The table below lists the maximum atomic spin moment and defect formation energy of 10 point defects in crystals that contain niobium, all calculated at the r2SCAN level with the unnamed code.

```
crystal,crystal structure,defect,max. spin moment of an atom (μB),defect formation energy (eV)
Ba2NbFeO6,P4/mmm,"O vacancy (next to 1 Fe and 1 Nb), cell of 29 atoms",3.66,4.5
NbCo4Pt,F-43m,"Pt-on-Co antisite, cell of 24 atoms",1.85,0.0
K2TaNbO6,P4/mmm,"O interstitial, cell of 31 atoms",1.35,4.7
NaLiTaNbO6,R3,"Nb-on-Na antisite, cell of 40 atoms",0.88,3.1
Nb2O5,–,"Nb vacancy (5-fold site), sheet, cell of 27 atoms",0.75,4.9
KLi4NbO5,P-1,"Li-on-Nb antisite, cell of 44 atoms",0.74,12.6
Na2TaNbO6,R3,"Ta interstitial, cell of 41 atoms",0.49,3.1
Ba2LaNbO6,I4/m,"Ba-on-La antisite, cell of 40 atoms",0.16,5.0
Li2TaNbO6,R3,"Li vacancy (site 1 of 2), cell of 39 atoms",0.14,5.6
NbCu3S4,P-43m,"Nb vacancy, cell of 31 atoms",0.11,6.2
```

Of the crystals in the table, the Li-on-Nb antisite in KLi4NbO5 has the highest defect formation energy, at 12.6 eV, and the Pt-on-Co antisite in NbCo4Pt the lowest, at 0.0 eV. On the whole, crystals with a higher defect formation energy have a smaller maximum atomic spin moment, though the tendency is not without exceptions. Compare the O interstitial in K2TaNbO6 with the Ta interstitial in Na2TaNbO6. With 4.7 eV against 3.1 eV, the O interstitial in K2TaNbO6 has a higher defect formation energy, yet its maximum atomic spin moment of 1.35 μB is larger than the 0.49 μB of the Ta interstitial in Na2TaNbO6. Another case of this kind concerns the Li-on-Nb antisite in KLi4NbO5 and the Ba-on-La antisite in Ba2LaNbO6. Although the defect formation energy of the Li-on-Nb antisite in KLi4NbO5 is higher (12.6 eV, as opposed to 5.0 eV for the Ba-on-La antisite in Ba2LaNbO6), its maximum atomic spin moment is larger, namely 0.74 μB against 0.16 μB. Each defect is treated as neutral, with its energy referred to the pure elements as the source or sink of atoms.